## Calculated values of substitution energy and change in volume per atom for chlorine-doped crystals

Using UPET 0.3.1, we computed the substitution energy and change in volume per atom of 8 chlorine-doped crystals at the PET-MAD-S 1.6 level. The results are listed in the table.

| crystal | crystal structure | defect | substitution energy (eV) | change in volume (%) |
|---|---|---|---|---|
| ZrHfC2 | R-3m | Cl-doped, cell of 28 atoms | −0.69 | 2.645 |
| CdSn2Te2Se | P3m1 | Cl-doped, cell of 24 atoms | −0.51 | 0.716 |
| Zr2SN2 | C2/m | Cl-doped, +2.4% biaxial strain in the (11-20) plane, cell of 35 atoms | −0.29 | 0.318 |
| NiS | NiAs type | Cl-doped, cell of 36 atoms | 0.22 | 0.681 |
| ScS | R-3m | Cl-doped, +3% biaxial strain in the (111) plane, cell of 32 atoms | 1.45 | 0.118 |
| BAs | zinc blende | Cl-doped, cell of 54 atoms | 2.38 | 0.860 |
| MoP | WC type | Cl-doped, cell of 36 atoms | 2.51 | 0.336 |
| WB2 | P6_3/mmc | Cl-doped, cell of 48 atoms | 7.90 | 4.601 |

The substitution energy does not follow the change in volume per atom in any clear way across the table. Of all entries, the change in volume per atom is largest for Cl-doped WB2, at 4.601 %, and smallest for Cl-doped ScS, at 0.118 %. A mean change in volume per atom of 0.372 % is found for the 3 crystals that contain sulfur, and one of 1.832 % for all others. Only neutral defects are considered here, and the energies assume that atoms are exchanged with the pure elements.